Data brief: densities of states near the Fermi level of crystals that contain lead

Below are densities of states near the Fermi level of 6 crystals that contain lead. None of the values is measured. They were computed in ABINIT with revPBE. All crystal structures come from an earlier relaxation with PBE. Unlike the other columns, the mean atomic mass is taken from the formula.

```
crystal     structure  DOS within 0.2 eV of the Fermi level (states/eV per atom)  mean atomic mass (u)
GePb      zinc blende                                                      0.193                 139.9
Ge2SnPb           R3m                                                      0.128                 117.8
SiGe3Pb2         P3m1                                                      0.157                 110.1
SiGe2Pb           R3m                                                      0.161                  95.1
Si2Pb            C2/m                                                      0.093                  87.8
RuPb2O4        I4/mmm                                                      0.538                  82.8
```

The mean atomic mass and the density of states near the Fermi level show no clear relation in this table.